## Computed mean nearest-neighbour distance and layer spacing for a set of sheets that contain phosphorus

Each of the 6 sheets that contain phosphorus in the table has its mean nearest-neighbour distance and layer spacing from a calculation with LDA, run in GPAW.

| crystal | form | mean nearest-neighbour distance (Å) | layer spacing (Å) |
|---|---|---|---|
| SrPbPI | parallel, Pb over I | 2.937 | 9.075 |
| MoPBr | 2 layers | 2.470 | 6.151 |
| CrPI | parallel, P over Cr | 2.448 | 5.810 |
| B3P2N | 2 layers | 1.580 | 3.360 |
| TiPI | 4 layers | 2.531 | 5.992 |
| BP | 4 layers | 1.837 | 3.540 |

The layer spacing ranges from 3.360 Å for B3P2N to 9.075 Å for SrPbPI. There is a tendency for the layer spacing to be larger in crystals whose mean nearest-neighbour distance is larger. Compare TiPI with MoPBr: a larger mean nearest-neighbour distance for TiPI (2.531 Å against 2.470 Å) comes with a smaller layer spacing (5.992 Å against 6.151 Å). The 3 crystals that contain iodine have a mean layer spacing of 6.959 Å, the others one of 4.350 Å.